Crystals that contain iodine: volume per atom, density of states near the Fermi level, Fermi velocity and band gap

This section reports volume per atom, density of states near the Fermi level, Fermi velocity and band gap of 6 crystals that contain iodine, computed with PBEsol in Quantum ESPRESSO 7.5.

\begin{tabular}{lrrrrr}
\hline
crystal & structure & volume per atom (Å³) & DOS within 0.2 eV of the Fermi level (states/eV per atom) & mean Fermi velocity (×10⁵ m/s) & band gap (eV) \\
\hline
AgAsPI & Pmm2 & 22.793 & 0.368 & 7.1 & 0.0 \\
Cd2AsI & P-6m2 & 26.316 & 0.254 & 5.2 & 0.0 \\
MgCuPI & Pmm2 & 24.975 & 0.488 & 3.3 & 0.0 \\
Pt2IN & P-4m2 & 18.296 & 0.443 & 2.6 & 0.0 \\
Fe2AsI & P-6m2 & 17.898 & 1.071 & 2.4 & 0.0 \\
NaTiIN & R3m & 17.800 & 0.441 & 1.9 & 0.0 \\
\hline
\end{tabular}

The largest volume per atom in the table belongs to Cd2AsI (26.316 Å³), the smallest to NaTiIN (17.800 Å³). A higher Fermi velocity mostly goes with a larger volume per atom in this set. AgAsPI and Cd2AsI do not follow this tendency. AgAsPI has the higher Fermi velocity (7.1 ×10⁵ m/s against 5.2 ×10⁵ m/s), but its volume per atom (22.793 Å³) is smaller than that of Cd2AsI (26.316 Å³).